## Films with (100) faces: surface energy and density of states near the Fermi level

For 6 films with (100) faces, we calculate the surface energy and density of states near the Fermi level with r2SCAN, running the calculations in VASP 6.6.1, and collect the results in the table below.

```
crystal        crystal structure    film  surface energy (J/m²)  DOS within 0.2 eV of the Fermi level (states/eV per atom)
Ta8Pt(100)                I4/mmm  19.2 Å                  3.312                                                        0.8
Ni4Mo(100)                  I4/m   5.7 Å                  3.089                                                        1.3
CoIrSiGe(100)               P2_1  13.8 Å                  1.656                                                        0.6
PaSb2(100)                P4/nmm   6.4 Å                  1.126                                                        1.2
ThSb2(100)                P4/nmm  10.9 Å                  1.073                                                        0.5
SrAl4(100)                I4/mmm   6.6 Å                  0.920                                                        0.5
```

Where the density of states near the Fermi level is higher, the surface energy tends to be higher too. The trend does not hold for Ni4Mo(100) and Ta8Pt(100). The density of states near the Fermi level of Ni4Mo(100) (1.3 states/eV per atom) exceeds that of Ta8Pt(100) (0.8 states/eV per atom), while the surface energy of Ni4Mo(100) (3.089 J/m²) is lower than the 3.312 J/m² of Ta8Pt(100). The surface energy ranges from 0.920 J/m² for SrAl4(100) up to 3.312 J/m² for Ta8Pt(100).